**Crystals of four elements: mean nearest-neighbour distance, effective electron mass and effective hole mass**

The table holds mean nearest-neighbour distance, effective electron mass and effective hole mass for 19 crystals of four elements. The values come from LDA calculations run in CP2K. The formula alone determines the mean atomic mass given in the table.

```
crystal             mean nearest-neighbour distance (Å)  electron mass (mₑ)  hole mass (mₑ)  mean atomic mass (u)
AlGaAg2Te4 (I-4)                                  2.644               0.072           0.159                   103
Ge2SnTe2Se (P1)                                   2.716               0.198           0.085                   100
Al2GaIn2Sb5 (Imm2)                                2.665               0.034           0.074                    96
Sb2PI2Cl (Pmc2_1)                                 2.788               0.412           0.972                    94
Mg3Hg2Te3S2 (Cm)                                  2.595               0.095           0.477                    92
Mg6CdTe5Se2 (R3m)                                 2.685               0.155           0.349                    75
Al3InSb2As2 (Pm)                                  2.512               0.146           0.179                    74
AlGa4InAs6 (Cm)                                   2.444               0.031           0.081                    73
K2GaInSe4 (I-42m)                                 2.668               0.367           0.729                    72
CsKMgSe2 (P-4m2)                                  2.955               0.402           1.247                    71
MgCdSn2P4 (I-4)                                   2.498               0.089           0.200                    62
ZnCd2SnO4 (Pmm2)                                  2.038               0.783           3.957                    59
Al2Ag2SeS3 (C2)                                   2.320               0.181           0.519                    56
AlGaIn2S6 (R3)                                    2.428               0.105           0.619                    52
MgCdSnO3 (Pmm2)                                   2.011               0.354           1.645                    51
ZrTiGe2O6 (P4/mmm)                                2.078               0.246           1.502                    38
MgCdGe2O6 (R3)                                    1.909               0.263           2.054                    38
Al4GaAsP4 (R3m)                                   2.355               0.323           0.316                    38
Sc3AlInN5 (R3m)                                   2.180               0.444           0.608                    35
```

The largest effective electron mass in the table belongs to ZnCd2SnO4 (0.783 mₑ), the smallest to AlGa4InAs6 (0.031 mₑ). Effective electron mass and effective hole mass tend to rise together in this table. Sc3AlInN5 goes against this: its effective electron mass is larger than that of MgCdGe2O6 (0.444 mₑ against 0.263 mₑ), yet its effective hole mass is smaller (0.608 mₑ against 2.054 mₑ). The 4 crystals that contain oxygen have a mean effective electron mass of 0.411 mₑ, the others one of 0.204 mₑ.